## On the formation energies of crystals that contain silicon

For 9 crystals that contain silicon, the table gives the formation energies. The values come from calculations with PBEsol, carried out in VASP. Unlike the other columns, the mean atomic mass requires no calculation beyond the formula.

| crystal | structure | formation energy (eV/atom) | mean atomic mass (u) |
|---|---|---|---|
| Pt3IrSi4 | Pm | -0.77 | 111 |
| Hf2TiCo3SiGe2 | Pm | -0.75 | 84 |
| Pd2SiGe | P2_1/c | -0.57 | 78 |
| ZrHf3Si8 | Cm | -0.69 | 71 |
| Si5Ge3Sn2 | Imm2 | 0.09 | 60 |
| CdSiP2 | R3m | 0.01 | 51 |
| FeNi3Si2 | Amm2 | -0.42 | 48 |
| Si2Ge | Cm | 0.01 | 43 |
| Si11Sn | C222 | 0.22 | 36 |

Among these crystals, Si11Sn reaches the highest formation energy. The crystal with the lowest formation energy is Pt3IrSi4. On the whole, the crystals with the higher formation energy are those with the lower mean atomic mass. The tendency does not hold for Si5Ge3Sn2 and FeNi3Si2. Although the formation energy is higher for Si5Ge3Sn2, at 0.09 eV/atom compared with -0.42 eV/atom, its mean atomic mass of 60 u is higher than the 48 u of FeNi3Si2.